Computed distance to the site's neighbours and maximum atomic spin moment for germanium-doped crystals that contain oxygen

Using the unnamed code at the r2SCAN+rVV10 level, I obtained the distance to the site's neighbours and maximum atomic spin moment for 12 germanium-doped crystals that contain oxygen, as tabulated below.

| crystal | crystal structure | defect | mean distance to neighbours (Å) | max. spin moment of an atom (μB) |
|---|---|---|---|---|
| PdN2O6 | P2_1/c | Ge-doped, cell of 36 atoms | 1.6967 | 0.47 |
| LaAsO4 | I4_1/a | Ge-doped, cell of 24 atoms | 1.7608 | 0.17 |
| GaBO3 | R-3c | Ge-doped, cell of 40 atoms | 1.7694 | 0.13 |
| LaNbO4 | I4_1/a | Ge-doped, cell of 48 atoms | 1.7778 | 0.14 |
| Ta2O5 | C2/c | Ge-doped, cell of 28 atoms | 1.9008 | 0.70 |
| ScNbO4 | P2/c | Ge-doped, cell of 48 atoms | 1.9076 | 0.33 |
| AlPO4 | I-4 | Ge-doped, cell of 30 atoms | 1.9207 | 0.18 |
| YAlO3 | Pnma | Ge-doped, cell of 40 atoms | 2.0308 | 0.31 |
| TaInO4 | P2/c | Ge-doped, cell of 24 atoms | 2.0821 | 0.25 |
| In2Si2O7 | C2/m | Ge-doped, cell of 33 atoms | 2.1063 | 0.27 |
| ScAlBi2O6 | R3 | Ge-doped, cell of 30 atoms | 2.2006 | 0.18 |
| BiVO4 | I4_1/a | Ge-doped, cell of 24 atoms | 2.4529 | 0.14 |

The distance to the site's neighbours does not follow the maximum atomic spin moment in any clear way here. The distance to the site's neighbours ranges from 1.6967 Å for Ge-doped PdN2O6 to 2.4529 Å for Ge-doped BiVO4.